**Films with (001) faces that contain oxygen compared by mean nearest-neighbour distance and surface energy**

Calculations with SevenNet-0 in SevenNet supplied the mean nearest-neighbour distance and surface energy for the 10 films with (001) faces that contain oxygen listed here.

\begin{tabular}{lrrrr}
\hline
crystal & crystal structure & film & mean nearest-neighbour distance (Å) & surface energy (J/m²) \\
\hline
TiO2(001) & P2\_1/c & 10.0 Å & 1.85 & 0.6 \\
Ge2SnO6(001) & C2/c & 8.0 Å & 1.82 & 1.3 \\
ZrHfO4(001) & P2\_1/c & 5.3 Å & 1.98 & 1.1 \\
HfO2(001) & P2\_1/c & 7.8 Å & 2.00 & 1.3 \\
TiGeO4(001) & P2\_1/c & 7.4 Å & 1.86 & 1.0 \\
GeO2(001) & Pbcn & 9.6 Å & 1.81 & 1.0 \\
ZnO(001) & rock salt & 4.3 Å & 2.14 & 0.6 \\
Ti2AlO5(001) & Cmcm & 4.8 Å & 1.82 & 0.9 \\
ZnSb2O6(001) & P4\_2/mnm & 4.7 Å & 1.92 & 1.8 \\
HfTiO4(001) & P2/c & 7.6 Å & 1.94 & 1.1 \\
\hline
\end{tabular}

In this table, the surface energy and the mean nearest-neighbour distance show no clear relation to each other.